# Table of density, mean nearest-neighbour distance and formation energy for crystals that contain iridium

For 17 crystals that contain iridium, density, mean nearest-neighbour distance and formation energy were calculated with vdW-DF-cx in SIESTA 5.4.2 and are given in the table. The mean atomic mass was derived from the formula alone.

```
crystal        structure  density (g/cm³)  mean nearest-neighbour distance (Å)  formation energy (eV/atom)  mean atomic mass (u)
CaIr2        cubic Laves             13.3                                 2.81                     -0.4137                   142
NbIr              P4/mmm             15.1                                 2.79                     -0.5595                   143
TaIrWMo            F-43m             17.2                                 2.74                     -0.0925                   163
IrRu             WC type             17.6                                 2.67                     -0.0363                   147
LiIr             WC type             12.5                                 2.65                     -0.1390                   100
NbPtIrW5            Pmm2             18.4                                 2.57                     -0.0645                   175
NbPtIrMo5           Pmm2             12.8                                 2.55                     -0.1505                   120
Cu2Ir              P-3m1             14.0                                 2.55                      0.0760                   106
Ni2RhIrMo12         Fm-3             11.0                                 2.50                      0.0018                    98
TiMnIr2Br12           C2              5.6                                 2.50                     -0.9836                    90
MnIrBr6             C2/c              5.7                                 2.48                     -0.7971                    91
Al3Cu3Ir2           C2/m             10.4                                 2.47                     -0.4289                    82
Pt3IrSi2Ge2           Pm             13.0                                 2.46                     -0.5298                   122
Ni2IrSi2Ge            Pm              9.4                                 2.39                     -0.3851                    73
Na4IrRuO6             C2              5.9                                 2.12                     -1.4618                    40
KLaIrO4             I4mm              7.5                                 2.12                     -2.0830                    62
KLuIrO4             I4mm              8.7                                 2.07                     -1.9398                    67
```

Where the mean nearest-neighbour distance was larger, the mean atomic mass was mostly higher too. The comparison of CaIr2 with NbPtIrW5 ran the other way. With 2.81 Å against 2.57 Å, CaIr2 had the larger mean nearest-neighbour distance, yet its mean atomic mass of 142 u was lower than the 175 u of NbPtIrW5.

A similar mean nearest-neighbour distance (2.57 Å for NbPtIrW5, 2.55 Å for Cu2Ir) did not mean a similar mean atomic mass, which came out as 175 u and 106 u. The largest mean nearest-neighbour distance was found for CaIr2, at 2.81 Å. The smallest mean nearest-neighbour distance was that of KLuIrO4, at 2.07 Å.